## Log entry: density and volume per atom of crystals of space group P31m

The numbers in this table are calculated, not measured: density and volume per atom for 11 crystals of space group P31m, from SevenNet-l3i5 runs in SevenNet. For the mean atomic mass, the formula is all we need, so it isn't a result of the calculations.

```
crystal      density (g/cm³)  volume per atom (Å³)  mean atomic mass (u)
Sc5AlN6                  3.6                 13.00                 27.98
Al6SeC3S2                2.9                 16.37                 28.42
TaNb2Si9C12              4.7                 11.35                 31.82
Mg3Si2GeP6               2.4                 22.18                 32.30
Al6AsP5                  2.6                 21.24                 32.64
MgZn5O6                  5.0                 12.39                 37.27
Al6As5P                  3.4                 22.98                 47.29
Ga5InAs6                 5.1                 24.74                 76.08
MgZn2Cd3Te6              5.1                 33.86                104.82
PtSn2                   10.2                 23.45                144.17
PtPb2                   12.4                 27.20                203.16
```

MgZn2Cd3Te6 comes out with the largest volume per atom, 33.86 Å³. The smallest volume per atom belongs to TaNb2Si9C12, at 11.35 Å³. Roughly speaking, mean atomic mass follows volume per atom: a larger volume per atom mostly goes with a higher mean atomic mass. Not every pair follows it. For Sc5AlN6 the volume per atom is 13.00 Å³ and for TaNb2Si9C12 it is 11.35 Å³, but the mean atomic mass of Sc5AlN6 (27.98 u) is lower than that of TaNb2Si9C12 (31.82 u). Al6SeC3S2 also goes against the trend when compared with MgZn5O6. It has the larger volume per atom, 16.37 Å³ to 12.39 Å³, and still its mean atomic mass of 28.42 u is lower than the 37.27 u found for MgZn5O6. Keep in mind that these calculations say nothing about whether every crystal here can actually be made. Some exist only on paper.